Calculation setup: WC, code GPAW 26.7.0. The table gives minimum direct gap, ionisation energy and electron affinity for 12 films with (11-20) faces. The structures had been relaxed with PBEsol beforehand.

<table>
<tr><th>crystal</th><th>crystal structure</th><th>film</th><th>minimum direct gap (eV)</th><th>ionisation energy (eV)</th><th>electron affinity (eV)</th></tr>
<tr><td>In2AsN(11-20)</td><td>R3m</td><td>5.8 Å</td><td>0.656</td><td>4.7</td><td>4.5</td></tr>
<tr><td>Cd2AsCl(11-20)</td><td>P3m1</td><td>8.9 Å</td><td>0.695</td><td>5.2</td><td>4.5</td></tr>
<tr><td>AlSb(11-20)</td><td>wurtzite</td><td>6.5 Å</td><td>0.868</td><td>4.9</td><td>4.4</td></tr>
<tr><td>GaInSb2(11-20)</td><td>P3m1</td><td>6.7 Å</td><td>0.931</td><td>4.8</td><td>4.3</td></tr>
<tr><td>Mg3Te2S(11-20)</td><td>P-3m1</td><td>8.0 Å</td><td>1.119</td><td>5.0</td><td>3.9</td></tr>
<tr><td>Al2SbP(11-20)</td><td>R3m</td><td>8.2 Å</td><td>1.183</td><td>5.0</td><td>4.2</td></tr>
<tr><td>Li3AgPCl(11-20)</td><td>R3m</td><td>3.5 Å</td><td>1.548</td><td>3.3</td><td>2.0</td></tr>
<tr><td>HgCdTe2(11-20)</td><td>R3m</td><td>4.6 Å</td><td>1.801</td><td>5.1</td><td>3.3</td></tr>
<tr><td>AlP(11-20)</td><td>wurtzite</td><td>9.7 Å</td><td>1.840</td><td>5.8</td><td>4.0</td></tr>
<tr><td>Al2GaP3(11-20)</td><td>P3m1</td><td>3.9 Å</td><td>2.185</td><td>5.9</td><td>3.8</td></tr>
<tr><td>LiCuBrCl(11-20)</td><td>P3m1</td><td>7.8 Å</td><td>2.215</td><td>4.7</td><td>2.5</td></tr>
<tr><td>KBrO3(11-20)</td><td>R3m</td><td>8.9 Å</td><td>4.189</td><td>6.6</td><td>2.4</td></tr>
</table>

Minimum direct gap and electron affinity run against each other here: a larger minimum direct gap mostly comes with a smaller electron affinity. The tendency breaks for Al2GaP3(11-20) and Li3AgPCl(11-20). Although the minimum direct gap of Al2GaP3(11-20) (2.185 eV) is larger than that of Li3AgPCl(11-20) (1.548 eV), the electron affinity of Al2GaP3(11-20) (3.8 eV) is larger than that of Li3AgPCl(11-20) (2.0 eV). The minimum direct gap of Al2GaP3(11-20) (2.185 eV) is close to that of LiCuBrCl(11-20) (2.215 eV). Their electron affinity values, 3.8 eV and 2.5 eV, are not.